Using SIESTA with PBE+U, we computed the maximum atomic spin moments of 9 crystals of three elements. The table gives the values. We did not relax the structures again. They had been relaxed earlier with PBEsol. The mean atomic mass was not a result of the calculations. It follows from the formula.

| crystal | structure | max. spin moment of an atom (μB) | mean atomic mass (u) |
|---|---|---|---|
| CuSO4 | Cmcm | 0.77 | 27 |
| MnCrO4 | P2_1/m | 3.11 | 28 |
| V2Mn2O7 | C2/m | 4.38 | 29 |
| CuSeO4 | Cmcm | 0.74 | 34 |
| Y2Mn2O7 | Fd-3m | 3.14 | 36 |
| YCrO3 | Pnma | 2.87 | 38 |
| NiWO4 | P2/c | 1.69 | 51 |
| LuCrO3 | Pnma | 2.84 | 55 |
| BiFeO3 | R3c | 4.12 | 63 |

The maximum atomic spin moment was largest for V2Mn2O7 (4.38 μB) and smallest for CuSeO4 (0.74 μB). Sorting the crystals by maximum atomic spin moment did not bring the mean atomic mass into any clear order.